**Formation energy, density and volume per atom across crystals that contain selenium**

For 8 crystals that contain selenium the formation energy, density and volume per atom were computed with PBE+D3(BJ), using VASP, and the results are listed below. Keep in mind that the average atomic mass is simply worked out from the formula and involves no calculation of the crystal.

| crystal | mean atomic mass (u) | formation energy (eV/atom) | density (g/cm³) | volume per atom (Å³) |
|---|---|---|---|---|
| SiSnSe2S2 (P2/m) | 61 | -0.440 | 4.6 | 22.087 |
| GaIn3TeSe3 (Pm) | 97 | -0.416 | 5.5 | 29.403 |
| ZrTiSn2Se8 (P2/m) | 84 | -0.732 | 5.7 | 24.296 |
| TaMo3Se2S6 (Pm) | 68 | -0.950 | 6.2 | 18.243 |
| AlBiTeSe2 (R3m) | 104 | -0.422 | 6.6 | 26.299 |
| Hf2TiSe6 (R-3) | 98 | -1.250 | 7.1 | 22.988 |
| Pt2SnSe6 (R-3) | 109 | -0.392 | 8.4 | 21.550 |
| Hf2W2TeSe7 (P3m1) | 117 | -0.744 | 8.7 | 22.429 |

At the top end of the density column sits Hf2W2TeSe7 with 8.7 g/cm³. At the bottom end sits SiSnSe2S2 with 4.6 g/cm³. On the whole, the density rises along with the mean atomic mass: where the mean atomic mass is higher, the density is usually higher too. GaIn3TeSe3 goes against this. Its mean atomic mass is higher than that of TaMo3Se2S6 (97 u against 68 u), yet its density is lower (5.5 g/cm³ against 6.2 g/cm³). Heavier atoms do not make GaIn3TeSe3 denser here, because they take up more room than those of TaMo3Se2S6: 29.403 Å³ per atom against 18.243 Å³. Density is mean atomic mass over volume per atom, and in this case the larger volume wins out.